### Volume per atom and density for a set of crystals that contain germanium

Below are 15 crystals that contain germanium with their volume per atom and density, as calculated using UPET 0.3.1 with PET-OMAD-S. The mean atomic mass is not a calculated result. It follows directly from the formula.

| crystal | structure | mean atomic mass (u) | volume per atom (Å³) | density (g/cm³) |
|---|---|---|---|---|
| TiSi2GeO8 | P3 | 25.39 | 17.9 | 2.352 |
| Si5Ge2C | P-42m | 37.21 | 17.7 | 3.500 |
| Mg4SiGeO8 | P3m1 | 23.28 | 10.8 | 3.592 |
| Ge3Se4O2 | P1 | 62.86 | 22.6 | 4.615 |
| Ge2SiN4 | Cc | 32.77 | 10.7 | 5.079 |
| SiGe5Sn2 | I-42m | 78.58 | 25.1 | 5.195 |
| GeB | Iba2 | 41.72 | 13.3 | 5.209 |
| Ge3Sn | P3m1 | 84.15 | 25.6 | 5.465 |
| GeBiSbS4 | I-4m2 | 75.94 | 23.0 | 5.480 |
| RuGeO4 | Cmmm | 39.62 | 10.0 | 6.567 |
| SiGeSnPb2C3 | P1 | 83.73 | 17.9 | 7.761 |
| TaGaGeC | R3m | 83.83 | 16.8 | 8.287 |
| V6HgGe | Pm-3 | 72.36 | 13.8 | 8.730 |
| RhGe | Pnma | 87.77 | 14.8 | 9.838 |
| Ir2SiGe | Pmn2_1 | 121.29 | 14.7 | 13.708 |

At the top of the density range sits Ir2SiGe with 13.708 g/cm³. At the bottom is TiSi2GeO8 with 2.352 g/cm³. By and large, mean atomic mass increases along with density across these crystals. One exception: V6HgGe has the higher density (8.730 g/cm³ against 5.465 g/cm³ for Ge3Sn), yet its mean atomic mass (72.36 u) is lower than that of Ge3Sn (84.15 u). Compared with V6HgGe, Ge3Sn has heavier atoms, yet it is less dense. The larger volume per atom, 25.6 Å³ against 13.8 Å³, accounts for this. Mean density: 4.282 g/cm³ for the 4 crystals that contain oxygen, 7.114 g/cm³ for all others.